# Computed Poisson's ratio, longitudinal speed of sound and lattice parameter a of crystals of space group P-4m2

The table lists 15 crystals of space group P-4m2. For each one it gives the Poisson's ratio, longitudinal speed of sound and lattice parameter a. All values were calculated with PBE+D3(BJ) in CP2K 2026.2.

```
crystal    Poisson's ratio  longitudinal speed of sound (km/s)   a (Å)
CdHgTeS               0.40                                 3.1  4.4220
CdHgS2                0.38                                 3.6  4.1826
Cd6SeS5               0.38                                 4.0  4.1876
CdSnAs2               0.32                                 3.8  4.3016
InAlN2                0.29                                 7.0  3.3065
AlInP2                0.28                                 5.9  4.0091
InAlSb2               0.28                                 4.0  4.4955
AlInB2Sb4             0.28                                 4.5  4.0377
AlInAs2               0.28                                 4.7  4.1641
InBAs2                0.27                                 4.8  3.7506
Al2SbAs               0.27                                 5.2  4.1810
Al4As3P               0.26                                 6.3  3.9734
GaAlN2                0.25                                 8.5  3.1502
B2SbAs                0.15                                 6.6  3.5341
B2PN                  0.13                                12.7  2.8870
```

The longitudinal speed of sound ranges from 3.1 km/s for CdHgTeS up to 12.7 km/s for B2PN. Sort the crystals by longitudinal speed of sound, and the lattice parameter a mostly falls as you go. Not every crystal fits. InAlSb2 has a higher longitudinal speed of sound than CdHgS2, 4.0 km/s against 3.6 km/s. Yet its lattice parameter a is larger, 4.4955 Å against 4.1826 Å. Split the table in two. The 3 crystals that contain nitrogen average 9.4 km/s in longitudinal speed of sound, the rest 4.7 km/s.